## Notes on films with (100) faces: electron affinity, mean nearest-neighbour distance and ionisation energy

We consider 12 films with (100) faces. Their electron affinity, mean nearest-neighbour distance and ionisation energy were computed in Quantum ESPRESSO at the PBE level and are listed below.

| crystal | crystal structure | film | electron affinity (eV) | mean nearest-neighbour distance (Å) | ionisation energy (eV) |
|---|---|---|---|---|---|
| Pb3SeS2(100) | C2/m | 6.4 Å | 4.319 | 2.740 | 4.402 |
| Cd2HgTe2Se(100) | I-4m2 | 9.2 Å | 4.339 | 2.736 | 5.211 |
| Hg5Te3Se2(100) | C2 | 20.5 Å | 5.183 | 2.692 | 5.340 |
| HfSiSe(100) | P4/nmm | 7.1 Å | 4.657 | 2.609 | 4.885 |
| In2Se3(100) | Imm2 | 8.3 Å | 4.414 | 2.562 | 5.936 |
| Cd3Se2S(100) | I-4m2 | 4.3 Å | 3.884 | 2.543 | 5.778 |
| AlGa4P5(100) | Imm2 | 5.8 Å | 4.950 | 2.359 | 5.483 |
| ZrO2(100) | I4_1/amd | 4.0 Å | 3.071 | 1.989 | 7.098 |
| MgZnF4(100) | Cmmm | 6.7 Å | 4.785 | 1.977 | 9.171 |
| HfGeO4(100) | Cmmm | 13.1 Å | 6.755 | 1.924 | 7.838 |
| ScAlO3(100) | C2/m | 12.5 Å | 2.290 | 1.842 | 6.438 |
| NbVO5(100) | Pmn2_1 | 9.3 Å | 5.033 | 1.745 | 6.782 |

Crystals with a higher ionisation energy tend to have a smaller mean nearest-neighbour distance. The rule is not strict. Compare MgZnF4(100) and NbVO5(100). The ionisation energy of MgZnF4(100) is higher, at 9.171 eV against 6.782 eV. Yet its mean nearest-neighbour distance is larger: 1.977 Å against 1.745 Å. The mean nearest-neighbour distance reaches its maximum for Pb3SeS2(100) and its minimum for NbVO5(100). The two values are 2.740 Å and 1.745 Å.